The values in the following table, the volume per atom and density of 10 crystals of four elements, were obtained from PBEsol calculations in VASP. The mean atomic mass needs no calculation of the crystal, since it follows from the formula alone.

| crystal | structure | mean atomic mass (u) | volume per atom (Å³) | density (g/cm³) |
|---|---|---|---|---|
| Al3B3PN5 | P3m1 | 17.87 | 9.34 | 3.175 |
| LiMoSO | R3m | 37.74 | 11.76 | 5.327 |
| CsNaSeO4 | P-3m1 | 42.70 | 17.84 | 3.974 |
| Zr2HfNbO8 | I-42m | 48.49 | 10.89 | 7.391 |
| CaMg2SbAs | P3m1 | 57.07 | 25.37 | 3.736 |
| Zr2HfC2N | P3m1 | 66.49 | 12.30 | 8.979 |
| Zr3Hf3C5N | P31m | 73.60 | 12.32 | 9.924 |
| Ga2In2BiP3 | Cm | 83.87 | 25.21 | 5.524 |
| SrCaCd4Sb4 | P-3m1 | 106.44 | 28.80 | 6.137 |
| Ge2SnPb2C | Imm2 | 115.06 | 25.72 | 7.429 |

Of the crystals in the table, SrCaCd4Sb4 has the largest volume per atom, at 28.80 Å³, while Al3B3PN5 has the smallest, at 9.34 Å³. Crystals with a larger volume per atom tend to have a higher mean atomic mass as well. CsNaSeO4 and Zr2HfC2N provide a counterexample. The volume per atom of CsNaSeO4 is larger (17.84 Å³ against 12.30 Å³), but the mean atomic mass of CsNaSeO4 is lower (42.70 u against 66.49 u). The comparison of CaMg2SbAs with Ge2SnPb2C shows that a similar volume per atom (25.37 Å³ and 25.72 Å³) does not imply a similar mean atomic mass (57.07 u and 115.06 u).